For 9 crystals that contain indium, the volume per atom and band gap given below were obtained from r2SCAN calculations carried out in VASP 6.6.1. Of the quantities in the table, the mean atomic mass alone is fixed by the formula and is not a calculated result.

```
crystal       structure  volume per atom (Å³)  mean atomic mass (u)  band gap (eV)
In2HgTe4           Aem2                 36.34                 134.4          0.759
AlIn2Sb2P          P3m1                 29.95                  88.5          0.000
Ga3InSb4          Pm-3m                 24.91                 101.4          0.000
Ga7InAs7P            Cm                 23.13                  72.4          0.721
In4Cu4SeS7         Imm2                 21.61                  63.6          0.288
Al2In3AsP2N2         Pm                 19.48                  56.3          0.000
Y3InN4             C2/c                 14.19                  54.7          1.607
In5CuO8           F-43m                 13.40                  54.7          0.000
ScInN2            P-3m1                 12.07                  46.9          1.106
```

A larger volume per atom is, for most entries, accompanied by a higher mean atomic mass. Compared with Ga3InSb4, AlIn2Sb2P combines a larger volume per atom (29.95 Å³ versus 24.91 Å³) with a lower mean atomic mass (88.5 u versus 101.4 u), contrary to the tendency stated above.